The following 6 crystals of space group P-43m that contain tellurium were calculated with PBE+D3(BJ) in SIESTA 5.4.2, and the table reports their lattice parameter a and band gap.

```
crystal	a (Å)	band gap (eV)
Na2Cd3Te4	6.67	1.1
Mg3Ag2Te4	6.52	1.1
Cd3HgTe4	6.49	0.5
CdHg3Te4	6.49	0.0
Hg4Te3Se	6.46	0.0
Hg4TeSe3	6.28	0.0
```

- The largest lattice parameter a in the table belongs to Na2Cd3Te4 (6.67 Å), and the smallest to Hg4TeSe3 (6.28 Å).
- There is a general tendency for the band gap to increase along with the lattice parameter a, with some departures from it.
- Splitting the table by whether the crystals contain cadmium gives mean lattice parameters a of 6.55 Å for those 3 and 6.42 Å for the rest.